**Young's modulus, density and Poisson's ratio of crystals that contain hafnium**

This table covers 12 crystals that contain hafnium and gives Young's modulus, density and Poisson's ratio for each. The values come from r2SCAN calculations run in the unnamed plane-wave code.

```
crystal     structure  Young's modulus (GPa)  density (g/cm³)  Poisson's ratio
Hf2NbC2N         P3m1                 461.70           11.402           0.2146
Zr3HfAl2C2       P3m1                 245.76            6.407           0.1946
HfNiO3            R-3                 199.63            8.432           0.3172
HfZn2Ga        P4/mmm                 187.54            9.836           0.2336
HfTiCN         P4/mmm                 486.69            9.541           0.1987
HfTa2SiC4        P3m1                 193.09            9.469           0.3316
Zr2HfTiN4       I-4m2                 415.60            8.476           0.2441
Hf2SN2       P6_3/mmc                 206.08            9.751           0.3090
HfTiPC         P4/mmm                 300.63            7.814           0.2158
MgHfAl2O6          R3                 277.36            6.037           0.2635
HfC         rock salt                 461.79           12.663           0.1868
HfTi2C3         P-3m1                 451.58            7.850           0.2022
```

In this table the Young's modulus neither rises nor falls with the density in any clear way. The density of HfC is the highest here, at 12.663 g/cm³. That of MgHfAl2O6 is the lowest, at 6.037 g/cm³. The density of HfTiPC is 7.814 g/cm³, that of HfTi2C3 is 7.850 g/cm³, nearly the same. The Young's modulus is 300.63 GPa for HfTiPC but 451.58 GPa for HfTi2C3.